### Crystals of space group Pmmn: band gap and mean nearest-neighbour distance

Calculations with AM05 in SIESTA 5.4.2 supplied the band gap and mean nearest-neighbour distance shown for the 7 crystals of space group Pmmn in this table.

\begin{tabular}{lrr}
\hline
crystal & band gap (eV) & mean nearest-neighbour distance (Å) \\
\hline
MgCu2O3 & 0.0 & 1.94 \\
NiSi & 0.0 & 2.35 \\
RuB2 & 0.0 & 1.94 \\
Ni3Mo & 0.0 & 2.47 \\
Nb2S5 & 0.4 & 2.26 \\
Nb2O5 & 2.0 & 1.86 \\
MgTi2O5 & 3.0 & 1.85 \\
\hline
\end{tabular}

Of the crystals in the table, Ni3Mo has the largest mean nearest-neighbour distance, at 2.47 Å, and MgTi2O5 has the smallest, at 1.85 Å. On the whole, the band gap runs against the mean nearest-neighbour distance. Where the mean nearest-neighbour distance is larger, the band gap is usually smaller. Among the crystals that break the pattern are Nb2S5 and MgCu2O3, where a larger mean nearest-neighbour distance for Nb2S5 (2.26 Å against 1.94 Å) goes with a larger band gap (0.4 eV against 0.0 eV).